Effective electron mass, maximum atomic spin moment, formation energy and mean nearest-neighbour distance across crystals of four elements

Here is a table of 9 crystals of four elements with their effective electron mass, maximum atomic spin moment, formation energy and mean nearest-neighbour distance, all calculated with HSE06 in the unnamed plane-wave code.

```
crystal     structure  electron mass (mₑ)  max. spin moment of an atom (μB)  formation energy (eV/atom)  mean nearest-neighbour distance (Å)
GdY3Sc4O12         Pm                1.91                             6.928                       −3.71                               2.1157
GdYSc2O6       Pmn2_1                1.76                             6.928                       −3.69                               2.1183
Gd3YSc4O12         Pm                1.59                             6.931                       −3.67                               2.1214
MgMnW2O8          P-1                2.01                             4.371                       −2.31                               1.8701
MgMnW2O8           P2                1.93                             4.370                       −2.30                               1.8718
SrMnWO6          P312                2.45                             2.755                       −2.30                               1.9636
SrMnTeO6         P312                2.11                             2.750                       −1.83                               1.9697
KMnAgCl6         P312                4.61                             3.269                       −1.11                               2.4397
FeAg2GeSe4     Pmn2_1                0.13                             3.579                       −0.40                               2.4492
```

In most cases, a crystal whose effective electron mass is larger has a maximum atomic spin moment that is smaller. The trend does not hold everywhere. GdY3Sc4O12 has a larger effective electron mass than FeAg2GeSe4 (1.91 mₑ vs. 0.13 mₑ), and still its maximum atomic spin moment (6.928 μB) is larger than that of FeAg2GeSe4 (3.579 μB). Looking at the effective electron mass, the range runs from 0.13 mₑ for FeAg2GeSe4 up to 4.61 mₑ for KMnAgCl6.